## Calculated ionisation energy, minimum direct gap and electron affinity for films with (100) faces

The table below lists ionisation energy, minimum direct gap and electron affinity for 10 films with (100) faces, calculated with PBE+D4 in CP2K. The crystal structures had been relaxed with PBEsol before these calculations.

<table>
<tr><th>crystal</th><th>crystal structure</th><th>film</th><th>ionisation energy (eV)</th><th>minimum direct gap (eV)</th><th>electron affinity (eV)</th></tr>
<tr><td>SiO2(100)</td><td>Pna2_1</td><td>10.2 Å</td><td>6.97</td><td>2.68</td><td>4.30</td></tr>
<tr><td>Ga3In3As5P(100)</td><td>–</td><td>12 Å, P at the surface</td><td>5.13</td><td>0.95</td><td>4.17</td></tr>
<tr><td>AlGa4As5(100)</td><td>I-4</td><td>18.0 Å</td><td>4.94</td><td>1.05</td><td>4.00</td></tr>
<tr><td>Al5As3P2(100)</td><td>Imm2</td><td>4.0 Å</td><td>5.96</td><td>2.13</td><td>3.85</td></tr>
<tr><td>GaIn2As2N(100)</td><td>Imm2</td><td>3.8 Å</td><td>5.30</td><td>1.66</td><td>3.75</td></tr>
<tr><td>Zn3SeS2(100)</td><td>Imm2</td><td>5.8 Å</td><td>5.87</td><td>2.36</td><td>3.60</td></tr>
<tr><td>CsAg3S2(100)</td><td>C2/m</td><td>14.6 Å</td><td>3.97</td><td>0.53</td><td>3.44</td></tr>
<tr><td>Cd3Hg2Te5(100)</td><td>I-4m2</td><td>4.6 Å</td><td>5.17</td><td>1.84</td><td>3.33</td></tr>
<tr><td>Ca4P2O(100)</td><td>I4/mmm</td><td>11.1 Å</td><td>2.88</td><td>0.18</td><td>2.69</td></tr>
<tr><td>CsSrBr3(100)</td><td>Pnma</td><td>4.2 Å</td><td>6.09</td><td>3.68</td><td>2.40</td></tr>
</table>

The minimum direct gap is largest for CsSrBr3(100), with 3.68 eV, and smallest for Ca4P2O(100), with 0.18 eV. In most pairs of crystals, the one with the higher ionisation energy also has the larger minimum direct gap. Compare SiO2(100) and CsSrBr3(100): ionisation energy 6.97 eV and 6.09 eV, minimum direct gap 2.68 eV and 3.68 eV. Here the crystal with the higher ionisation energy has the smaller minimum direct gap, against the trend.